The table lists minimum direct gap and c-axis lattice thermal conductivity at 300 K for 7 crystals that contain gallium, calculated with r2SCAN in the unnamed plane-wave code.

```
crystal             minimum direct gap (eV)  c-axis lattice thermal conductivity at 300 K (W/(m K))
GaIn2As3 (I-4m2)                      0.198                                                      15
GaB2SbAs2 (P3m1)                      0.535                                                      37
Ga3Os (P4_2/mnm)                      1.099                                                       6
Ga3AlAs4 (R3m)                        1.170                                                      28
Al2Ga4As3P3 (P3m1)                    1.442                                                      27
Al3GaIn2P6 (P3m1)                     1.550                                                      17
InGaZnO4 (R3m)                        1.765                                                      17
```

Of the crystals listed, InGaZnO4 has the largest minimum direct gap and GaIn2As3 the smallest. In this table, c-axis lattice thermal conductivity at 300 K does not follow minimum direct gap in any clear way. Mean minimum direct gap: 0.836 eV for the 4 crystals that contain arsenic, 1.471 eV for the rest.

Not all of these crystals are known to be makeable. Calculations of this kind cannot show this, and some exist only on paper.